## Computed band gaps of crystals of three elements

I ran HSE06 calculations in the unnamed plane-wave code for 12 crystals of three elements, and the table gives the band gaps that came out of them. For the structures themselves I relied on a prior relaxation with PBEsol. Unlike the other columns, the mean atomic mass follows from the formula alone.

```
crystal    structure  band gap (eV)  mean atomic mass (u)
Zr3HfO8        Pm-3m           5.04                  48.3
Mg5Zn3Se8        R3m           1.09                  59.3
Co3Ni4Pt        P2/m           0.00                  75.8
InCuO          P-42m           0.00                  64.8
Al2GaN3       P6_3mc           4.53                  27.6
CsCu3S2         C2/m           1.80                  64.6
MnCrSe2        P-3m1           0.00                  66.2
Y2Ti2O7        Fd-3m           4.52                  35.0
HfTiN2           R3m           0.00                  63.6
SnC2O6          C222           4.23                  26.5
Pb5Te4Se      I4/mmm           0.78                 162.5
Zn2GeO3         Imm2           1.64                  41.9
```

The mean band gap is 3.09 eV for the 5 crystals that contain oxygen and 1.17 eV for all other crystals here. A larger band gap usually goes with a lower mean atomic mass here. Compare Zr3HfO8 with SnC2O6. Although Zr3HfO8 has the larger band gap, 5.04 eV against 4.23 eV, its mean atomic mass of 48.3 u is higher than that of SnC2O6, 26.5 u.